The following table reports calculated band gaps for 11 crystals that contain rubidium. The calculations were made with PBEsol, and Quantum ESPRESSO 7.5 was used throughout. The mean atomic mass is not a result of the calculations. It follows directly from the chemical formula.

```
crystal             structure  mean atomic mass (u)  band gap (eV)
Rb2AlGaO4               F-43m                    41            3.0
RbMgH3       cubic perovskite                    23            2.1
RbW                 CsCl type                   135            0.0
RbAu3IN                  P3m1                   136            0.0
Rb4Sb3Br3                  Cm                    95            0.0
Rb2AgPO4               P2_1/m                    47            2.2
Rb2CdSe2O6               R-3m                    49            3.8
Rb4TiPtCl12             P-3m1                    56            1.8
Rb2Ni3S4                 Fmmm                    53            0.7
Rb2Al2Sb2O7             P-3m1                    45            3.5
RbFe2As2               I4/mmm                    69            0.0
```

The mean band gap is 3.1 eV for the 4 crystals that contain oxygen, as against 0.7 eV for the rest of the table. A tendency is apparent: the mean atomic mass is mostly lower in those crystals where the band gap is larger. Compare Rb2CdSe2O6 and RbMgH3: the band gap is larger for Rb2CdSe2O6 (3.8 eV against 2.1 eV), whereas the mean atomic mass of Rb2CdSe2O6 is higher (49 u against 23 u). This does not follow the tendency.